A comparison of electron affinity and ionisation energy for films with (11-20) faces

The 16 films with (11-20) faces in the table below are compared by their electron affinity and ionisation energy, which were computed with SIESTA at the WC level. For the structures, I used geometries that had been relaxed earlier with PBE.

```
crystal           crystal structure   film  electron affinity (eV)  ionisation energy (eV)
LaYO3(11-20)                   P3m1  5.7 Å                     0.6                    3.65
CsK3Cl4(11-20)                 R-3m  9.2 Å                     0.8                    5.45
BaPbSeS(11-20)                  R3m  4.5 Å                     1.6                    4.11
YAlO3(11-20)                   R-3c  8.0 Å                     2.4                    6.34
ZnCdTe2(11-20)                 P3m1  9.0 Å                     3.6                    5.48
AgBiAsI(11-20)                 P3m1  4.3 Å                     3.7                    4.90
ZrNbSiB(11-20)                  R3m  3.4 Å                     3.9                    3.93
ScAuGe(11-20)                P6_3mc  8.7 Å                     4.0                    4.06
Ga2AsP(11-20)                   R3m  8.0 Å                     4.0                    5.13
AlBSbAs(11-20)                  R3m  5.8 Å                     4.0                    4.07
BN(11-20)                  wurtzite  3.8 Å                     4.1                    6.26
GaBP2(11-20)                   P3m1  7.1 Å                     4.2                    5.15
ZnAlInO4(11-20)                 R3m  8.2 Å                     4.4                    6.03
Ba2ScTaS6(11-20)                R-3  7.1 Å                     4.5                    5.89
In2CO(11-20)                    R3m  7.4 Å                     4.6                    4.75
MoSi3C4(11-20)                 P3m1  6.2 Å                     4.8                    4.88
```

Knowing the ionisation energy of a crystal in this table does not give a clear indication of its electron affinity.